The ionisation energy and minimum direct gap in the following table are calculated values. They were obtained with HSE06@PBE in GPAW 26.7.0 for 14 films with (110) faces. The structures used here come from an earlier relaxation with PBEsol, not with the method of the present calculations.

| crystal | crystal structure | film | ionisation energy (eV) | minimum direct gap (eV) |
|---|---|---|---|---|
| CaSO4(110) | F-43m | 12.0 Å | 8.7 | 6.55 |
| LiCl(110) | rock salt | 12.6 Å | 7.7 | 6.37 |
| CsBr(110) | CsCl type | 6.0 Å | 6.1 | 5.03 |
| Cs2SnCl6(110) | Fm-3m | 14.6 Å | 8.2 | 4.04 |
| CsBrF(110) | I4/mmm | 9.1 Å | 6.6 | 3.96 |
| ZnSe(110) | zinc blende | 12.0 Å | 6.3 | 2.74 |
| MgCdTe2(110) | I-42d | 6.9 Å | 5.9 | 2.70 |
| SiGe(110) | C2/c | 9.9 Å, H-capped | 5.1 | 2.34 |
| AlAgSe2(110) | I-42d | 6.3 Å | 6.5 | 2.23 |
| PbS(110) | rock salt | 12.5 Å | 4.9 | 1.56 |
| BC2N(110) | P222_1 | 7.7 Å | 5.6 | 1.28 |
| MgTe(110) | – | 12 Å, Te at the surface | 5.2 | 1.24 |
| Si3GeC2(110) | C222_1 | 13.6 Å | 5.0 | 1.24 |
| Pb3TeSeS(110) | I4mm | 9.3 Å | 4.6 | 1.12 |

With 8.7 eV, the ionisation energy of CaSO4(110) is the highest in this table. The ionisation energy of Pb3TeSeS(110), 4.6 eV, is the lowest. Crystals with a higher ionisation energy tend to have a larger minimum direct gap as well. MgTe(110) and PbS(110) go against this tendency. The ionisation energy is 5.2 eV for MgTe(110) and 4.9 eV for PbS(110), so it is higher for MgTe(110), but the minimum direct gap of MgTe(110) is smaller: 1.24 eV compared with 1.56 eV.